For 6 crystals of space group P4/mmm that contain gold, I calculated elastic constant C13, mean nearest-neighbour distance and transverse speed of sound with HSE06 in the unnamed code, and the table collects them.

| crystal | C13 (GPa) | mean nearest-neighbour distance (Å) | transverse speed of sound (km/s) |
|---|---|---|---|
| Y3Zn2Au | 49.3 | 3.089 | 2.293 |
| NbAu3 | 144.6 | 2.888 | 1.678 |
| La2CuAu | 42.1 | 3.227 | 1.669 |
| NiAu2Sn | 117.0 | 2.789 | 1.134 |
| InNi2Au | 134.0 | 2.688 | 2.278 |
| InAuPd2 | 125.7 | 2.836 | 2.069 |

Of all entries, Y3Zn2Au shows the highest transverse speed of sound, 2.293 km/s, and NiAu2Sn the lowest, 1.134 km/s. No clear trend links elastic constant C13 to transverse speed of sound in this set.